Minimum direct gaps of crystals that contain oxygen

Listed here are 8 crystals that contain oxygen with their minimum direct gaps, calculated at the PBEsol level using GPAW. All structures had first been relaxed using rev-vdW-DF2. I obtained the mean atomic mass from the formula, not from the calculations.

| crystal | minimum direct gap (eV) | mean atomic mass (u) |
|---|---|---|
| Lu2Ge2O5 (P-3m1) | 0.799 | 63.9 |
| MgSnO2 (P4/nmm) | 1.765 | 43.8 |
| MgGeO2 (P4/nmm) | 2.159 | 32.2 |
| MgPbO2 (P4/nmm) | 1.755 | 65.9 |
| PbO (P4/nmm) | 2.088 | 111.6 |
| Cd3SO6 (P2_1/m) | 0.189 | 46.5 |
| Pb3SO6 (P2_1/m) | 2.848 | 75.0 |
| Ca3SO6 (P2_1/m) | 3.569 | 24.8 |

Among these crystals, the minimum direct gap reaches its maximum of 3.569 eV for Ca3SO6 and its minimum of 0.189 eV for Cd3SO6. I find no clear connection between the mean atomic mass and the minimum direct gap of these crystals. The series MgGeO2 2.159 eV, MgSnO2 1.765 eV, MgPbO2 1.755 eV differs in one element only, taken from successive rows of one group. Along it, the minimum direct gap falls each time.